**Worked example on chlorine-doped crystals: change in volume per atom and substitution energy**

In the table, 7 chlorine-doped crystals appear with their change in volume per atom and substitution energy. Each value was calculated with SevenNet-l3i5+D3(BJ) in SevenNet.

```
crystal,crystal structure,defect,change in volume (%),substitution energy (eV)
Mg3ZnTe4,P-43m,"Cl-doped, cell of 32 atoms",-0.73,-1.0
Li2CdSnS4,Pmn2_1,"Cl-doped, cell of 32 atoms",1.16,-0.5
Ga4Te2SeS,P3m1,"Cl-doped, cell of 32 atoms",1.59,-0.2
W2Mo2Se3S5,P3m1,"Cl-doped, cell of 36 atoms",0.17,0.5
K6Si2O7,P2_1/c,"Cl-doped, cell of 30 atoms",4.44,1.6
ZrTiPb2O6,Pmm2,"Cl-doped, cell of 40 atoms",2.65,1.8
LuScSi2O7,C2,"Cl-doped, cell of 33 atoms",2.88,4.1
```

Crystals with a larger change in volume per atom mostly had a higher substitution energy as well, though the tendency was not strict. For Cl-doped Li2CdSnS4 compared with Cl-doped W2Mo2Se3S5, the tendency was reversed. The change in volume per atom was 1.16 % against 0.17 %, while the substitution energy was -0.5 eV against 0.5 eV, so Cl-doped Li2CdSnS4 had the larger change in volume per atom and still the lower substitution energy. At one end of the range stood Cl-doped LuScSi2O7, with a substitution energy of 4.1 eV, the highest substitution energy in the table. At the other end stood Cl-doped Mg3ZnTe4, with -1.0 eV.

We treated the defects as neutral and referred their energies to the pure elements as the source and sink of atoms.